This table gives the band gap, electron affinity and ionisation energy of 9 films with (11-20) faces that contain sulfur. The values are results of calculations with PBE in CP2K. The geometries were not relaxed with the same method. They had been relaxed with PBEsol in advance.

| crystal | crystal structure | film | band gap (eV) | electron affinity (eV) | ionisation energy (eV) |
|---|---|---|---|---|---|
| SnPbSeS(11-20) | P3m1 | 8.2 Å | 0.660 | 3.85 | 4.510 |
| Hg5Te2Se2S(11-20) | R3m | 8.8 Å | 0.791 | 4.27 | 5.062 |
| AlInS3(11-20) | R3c | 9.4 Å | 1.362 | 4.69 | 6.054 |
| Cd5Se2S3(11-20) | R3m | 8.4 Å | 1.635 | 4.25 | 5.883 |
| Pb2SeS(11-20) | R-3m | 4.2 Å | 1.652 | 3.11 | 4.757 |
| Zn2TeS(11-20) | P3m1 | 6.1 Å | 2.159 | 3.42 | 5.583 |
| Zn4CdSeS4(11-20) | R3m | 7.8 Å | 2.159 | 3.79 | 5.953 |
| ZnHgS2(11-20) | P3m1 | 3.9 Å | 2.273 | 3.81 | 6.083 |
| Zn5Se2S3(11-20) | R3m | 5.8 Å | 2.545 | 3.29 | 5.836 |

The electron affinity and the band gap tend to move in opposite directions. Where the electron affinity is larger, the band gap is mostly smaller. Not every pair follows this. ZnHgS2(11-20) has an electron affinity of 3.81 eV, and Pb2SeS(11-20) one of 3.11 eV. The band gap of ZnHgS2(11-20) is larger, however, at 2.273 eV compared with 1.652 eV.